# Crystals that contain aluminium: elastic constant C13, Young's modulus, elastic constant C44 and elastic constant C12

This table covers 15 crystals that contain aluminium. For each crystal it gives the elastic constant C13, Young's modulus, elastic constant C44 and elastic constant C12. The values come from calculations with SevenNet-l3i5 in SevenNet.

| crystal | structure | C13 (GPa) | Young's modulus (GPa) | C44 (GPa) | C12 (GPa) |
|---|---|---|---|---|---|
| AlNi2 | I4/mmm | 193 | 157.7 | 106.8 | 154.87 |
| Lu2YAlN4 | R3m | 97 | 233.0 | 105.3 | 138.95 |
| Al4CoRhIr2 | P4/mmm | 175 | 178.9 | 100.3 | 177.84 |
| AlNi5As | P4/mmm | 164 | 151.8 | 80.0 | 146.13 |
| Ta2Al3Co | R-3m | 113 | 199.7 | 76.5 | 117.65 |
| Hf4AlGeC2 | P-6m2 | 99 | 164.3 | 70.0 | 100.78 |
| Ta2Al3Ni | P6_3/mmc | 98 | 197.9 | 69.1 | 98.06 |
| YAl2GaN4 | P-42m | 128 | 141.9 | 61.0 | 126.27 |
| InAlN2 | P3m1 | 83 | 179.6 | 58.6 | 110.22 |
| Al2GaF9 | P4/mmm | 38 | 174.4 | 46.8 | 39.51 |
| GaAlAs2 | P-4m2 | 49 | 76.5 | 38.0 | 31.87 |
| AlNiCuIr | R3m | 113 | 92.5 | 36.3 | 193.86 |
| Al2InP3 | P3m1 | 35 | 93.6 | 31.1 | 40.84 |
| Al8SbAs3P4 | R3m | 38 | 84.2 | 28.7 | 47.91 |
| AlAgAu | R3m | 100 | 50.9 | 21.5 | 84.78 |

The highest Young's modulus in the table belongs to Lu2YAlN4, at 233.0 GPa. The lowest belongs to AlAgAu, at 50.9 GPa. The Young's modulus and the elastic constant C44 tend to rise together. There may be exceptions. Compare Ta2Al3Ni with AlNi2. Ta2Al3Ni has a Young's modulus of 197.9 GPa, AlNi2 one of 157.7 GPa. Still, Ta2Al3Ni has a lower elastic constant C44, with 69.1 GPa against 106.8 GPa. Split the table into two groups. The 3 crystals that contain arsenic have a mean Young's modulus of 104.2 GPa. The rest have a mean of 155.4 GPa. Al4CoRhIr2 and InAlN2 have nearly the same Young's modulus: 178.9 GPa and 179.6 GPa. Their elastic constants C44 differ clearly: 100.3 GPa and 58.6 GPa.